Calculated net spin moment per atom and band gap of sheets that contain chromium

The table below lists the net spin moment per atom and band gap of 8 sheets that contain chromium, all of which were calculated with LDA in FLEUR. Before these calculations, the crystal structures had been relaxed with rev-vdW-DF2.

| crystal | form | net moment per atom (μB) | band gap (eV) |
|---|---|---|---|
| HfCrTe2S2 | single layer | 0.40 | 0.000 |
| CrPI | turned 180°, P over Cr | 0.66 | 0.000 |
| Cr2TeSe2 | single layer | 1.20 | 0.000 |
| CrTe2 | 3 layers | 0.78 | 0.000 |
| CrSiTe3 | 2 layers | 0.60 | 0.362 |
| CrPCl | single layer | 0.67 | 0.589 |
| CrBr3 | 2 layers | 0.75 | 1.223 |
| CrCl3 | single layer | 0.75 | 1.543 |

Knowing the net spin moment per atom of a crystal in this table tells us little about its band gap. The mean band gap of the 4 crystals that contain tellurium is 0.090 eV. The crystals that remain have a mean band gap of 0.839 eV.